### Computed net spin moments per atom for crystals of two elements

The following 8 crystals of two elements are shown with net spin moments per atom. The calculations used BLYP and were run in SIESTA 5.4.2. All calculations start from structures relaxed with PBEsol. The mean atomic mass comes from the chemical formula, not from the calculations.

```
crystal,mean atomic mass (u),net moment per atom (μB)
CoNi (Fd-3m),58.8,1.115
MoSe2 (Pa-3),84.6,0.590
CoNi (R-3m),58.8,1.121
Fe3Si (Fm-3m),48.9,1.240
CoNi (Imma),58.8,1.125
NiCu (R-3m),61.1,0.000
FePt3 (Cu3Au type),160.3,1.068
MnHg (CsCl type),127.8,0.000
```

The table can be split by whether the crystals contain cobalt. The 3 that do have a mean net spin moment per atom of 1.120 μB. The others have a mean of 0.580 μB. The net spin moment per atom and the mean atomic mass tend to run opposite. A larger net spin moment per atom usually comes with a lower mean atomic mass. An exception is FePt3. It has a larger net spin moment per atom than NiCu (1.068 μB and 0.000 μB), yet a higher mean atomic mass (160.3 u and 61.1 u).